## Computed densities of states near the Fermi level of crystals that contain tantalum

For 12 crystals that contain tantalum, the densities of states near the Fermi level listed in the table are results of calculations carried out with GPAW 26.7.0 at the MS2 level. Before these calculations, all structures were relaxed using PBEsol. Mean atomic masses are included for reference and follow from the formulas rather than from any calculation.

```
crystal             mean atomic mass (u)  DOS within 0.2 eV of the Fermi level (states/eV per atom)
TaGe (zinc blende)                 126.8                                                      0.798
TaGe2 (P6_222)                     108.7                                                      0.384
Ta2AlC (R-3m)                      100.2                                                      0.641
Ta3Co3SiGe2 (P-6)                   99.2                                                      0.672
Hf2TaC3 (P-3m1)                     95.7                                                      0.219
TaSi2 (P6_222)                      79.0                                                      0.361
TaSi2 (P6_422)                      79.0                                                      0.361
TaNb2C3 (P-3m1)                     67.1                                                      0.308
TaVBe2Ga2 (P-6m2)                   64.9                                                      0.559
TiTaSi3Ge (C2)                      64.3                                                      0.249
TaSiC2 (P6_3mc)                     58.3                                                      0.349
TaVBe2B2 (P-6m2)                    45.3                                                      0.119
```

The data suggest that the mean atomic mass is generally higher in crystals whose density of states near the Fermi level is higher. One pair that goes against it is TaVBe2Ga2 and Hf2TaC3. Although TaVBe2Ga2 has the higher density of states near the Fermi level, 0.559 states/eV per atom compared with 0.219 states/eV per atom, its mean atomic mass of 64.9 u is lower than the 95.7 u of Hf2TaC3. At one end of the range of densities of states near the Fermi level stands TaGe with 0.798 states/eV per atom, at the other TaVBe2B2 with 0.119 states/eV per atom.